## The bulk modulus, density, static permittivity and minimum direct gap of crystals that contain caesium

We calculated the bulk modulus, density, static permittivity and minimum direct gap of 10 crystals that contain caesium with PBEsol in Quantum ESPRESSO 7.5. The table reports the results.

```
crystal                    bulk modulus (GPa)  density (g/cm³)  static relative permittivity  minimum direct gap (eV)
CsKBr2 (P-3m1)                          13.66            3.423                          5.72                    4.265
Cs4SeS4 (P-43m)                         14.18            3.729                         13.39                    1.587
CsKSe (half-Heusler)                    15.26            3.266                          6.91                    2.342
CsLiTe (P4/nmm)                         17.37            4.383                          8.85                    2.260
CsKS (half-Heusler)                     17.61            2.954                          7.23                    2.614
CsSrH3 (cubic perovskite)               20.94            3.362                         18.42                    2.534
CsCaH3 (cubic perovskite)               25.26            3.128                          9.63                    2.882
CsF (rock salt)                         25.69            4.804                         10.02                    5.638
CsCaF3 (cubic perovskite)               53.29            4.217                          9.85                    7.115
CsZnF3 (cubic perovskite)               77.40            5.730                          9.81                    4.365
```

- Crystals with a larger minimum direct gap tend to have a higher bulk modulus as well.
- Compare CsKBr2 with CsLiTe. The minimum direct gap is 4.265 eV for CsKBr2 and 2.260 eV for CsLiTe. The bulk modulus, however, is 13.66 GPa for CsKBr2 and 17.37 GPa for CsLiTe, so it is lower for CsKBr2.
- At 77.40 GPa, the bulk modulus of CsZnF3 is the highest in the table. At the other end stands CsKBr2, with 13.66 GPa.